Point defects in crystals that contain gallium: substitution energy and distance to the site's neighbours

For 11 point defects in crystals that contain gallium, we calculate the substitution energy and distance to the site's neighbours with SevenNet-l3i5, running the calculations in SevenNet, and collect the results in the table below.

| crystal | crystal structure | defect | substitution energy (eV) | mean distance to neighbours (Å) |
|---|---|---|---|---|
| GaIn3P4 | Amm2 | Sn-doped, cell of 32 atoms | 0.70 | 2.5895 |
| Ga2SbAs | Pmm2 | Bi-doped, cell of 24 atoms | 0.87 | 2.7228 |
| Ga3SbAs2 | I-4m2 | In-doped, cell of 30 atoms | 0.15 | 2.6719 |
| LaYAlGaO6 | R3 | Cd-doped, cell of 40 atoms | 7.04 | 2.2150 |
| GaCuHg2Se4 | I-4 | Zn-doped, cell of 40 atoms | 0.32 | 2.4846 |
| Al4Ga2As5P | P3m1 | Ge-doped, cell of 36 atoms | 1.40 | 2.4791 |
| GaInCdO4 | Imma | N-doped, cell of 28 atoms | 4.48 | 2.1230 |
| GaAs | wurtzite | Ni-doped, cell of 36 atoms | 1.17 | 2.3039 |
| YGa2N3 | P3m1 | Mn-doped, cell of 24 atoms | 0.98 | 2.0414 |
| GaTe | rock salt | Sn-doped, cell of 54 atoms | −0.08 | 3.0837 |
| AlGa3AsN3 | P3m1 | C-doped, cell of 32 atoms | 1.11 | 1.9496 |

Crystals with a higher substitution energy mostly have a smaller distance to the site's neighbours. With a substitution energy of 7.04 eV, Cd-doped LaYAlGaO6 outranks C-doped AlGa3AsN3 at 1.11 eV. Its distance to the site's neighbours, however, comes out larger: 2.2150 Å for Cd-doped LaYAlGaO6 against 1.9496 Å for C-doped AlGa3AsN3. A further counterexample comes from Ge-doped Al4Ga2As5P and Mn-doped YGa2N3. Ge-doped Al4Ga2As5P carries the higher substitution energy (1.40 eV against 0.98 eV), and still its distance to the site's neighbours comes out larger, at 2.4791 Å compared with 2.0414 Å for Mn-doped YGa2N3.

The defects carry no charge. Their energies treat atoms as exchanged with the pure elements.